Calculations with r2SCAN, carried out in VASP, provide the substitution energy, density of states near the Fermi level and maximum atomic spin moment of the 6 germanium-doped crystals listed in the table below.

<table>
<tr><th>crystal</th><th>crystal structure</th><th>defect</th><th>substitution energy (eV)</th><th>DOS within 0.4 eV of the Fermi level (states/eV per atom)</th><th>max. spin moment of an atom (μB)</th></tr>
<tr><td>FeCo2Si</td><td>Heusler</td><td>Ge-doped, cell of 32 atoms</td><td>0.8</td><td>0.341</td><td>3.094</td></tr>
<tr><td>MnCo2Si</td><td>Heusler</td><td>Ge-doped, cell of 32 atoms</td><td>0.9</td><td>0.314</td><td>3.199</td></tr>
<tr><td>AlFe3</td><td>Fm-3m</td><td>Ge-doped, cell of 32 atoms</td><td>0.4</td><td>0.775</td><td>2.606</td></tr>
<tr><td>TiAlCo2</td><td>Heusler</td><td>Ge-doped, cell of 32 atoms</td><td>0.2</td><td>0.332</td><td>0.901</td></tr>
<tr><td>Fe</td><td>fcc</td><td>Ge-doped, cell of 27 atoms</td><td>-0.5</td><td>0.833</td><td>2.857</td></tr>
<tr><td>GaFe3</td><td>Fm-3m</td><td>Ge-doped, cell of 32 atoms</td><td>0.2</td><td>0.760</td><td>2.638</td></tr>
</table>

As a general tendency, rather than a rule, the crystals with a higher substitution energy are those with a lower density of states near the Fermi level. The tendency does not hold for Ge-doped AlFe3 and Ge-doped TiAlCo2. The substitution energy is 0.4 eV for Ge-doped AlFe3 and 0.2 eV for Ge-doped TiAlCo2, but the density of states near the Fermi level of Ge-doped AlFe3, 0.775 states/eV per atom, is higher than the 0.332 states/eV per atom of Ge-doped TiAlCo2. The 3 crystals that contain cobalt have a mean density of states near the Fermi level of 0.329 states/eV per atom, against 0.789 states/eV per atom for the remaining crystals.

All defects are neutral, and their energies refer to the exchange of atoms with the pure elements.